Defect formation energy and maximum shift of a host atom across point defects in crystals that contain oxygen

I ran MACE-MPA-0 calculations in MACE 0.3.16 for 8 point defects in crystals that contain oxygen, and the table collects their defect formation energy and maximum shift of a host atom.

| crystal | crystal structure | defect | defect formation energy (eV) | max. shift of a host atom (Å) |
|---|---|---|---|---|
| Ba2ZrTaO6 | P4/mmm | Ba vacancy, cell of 29 atoms | 1.07 | 0.138 |
| Be5SO4 | R3m | Be vacancy (site 4 of 5), cell of 39 atoms | 3.86 | 0.149 |
| ZnCdO2 | R3m | Zn interstitial, cell of 29 atoms | 0.90 | 1.945 |
| Al2O3 | C2/m | Al vacancy (6-fold site), cell of 29 atoms | 4.66 | 0.380 |
| Al4GaCuO8 | F-43m | Li interstitial, cell of 29 atoms | 1.47 | 1.197 |
| MgZn5O6 | P3m1 | O vacancy (site 1 of 6), cell of 35 atoms | 4.22 | 0.306 |
| MgGa2O4 | Imma | H interstitial, cell of 29 atoms | 0.92 | 0.239 |
| Y2Si2O7 | C2/m | O vacancy (site 1 of 3), cell of 32 atoms | 6.31 | 0.700 |

Of all entries, the O vacancy in Y2Si2O7 has the highest defect formation energy, at 6.31 eV, and the Zn interstitial in ZnCdO2 has the lowest, at 0.90 eV. Maximum shift of a host atom does not follow defect formation energy in any obvious way in these data. I treat the defects as neutral, with energies given for atoms exchanged with the pure elements.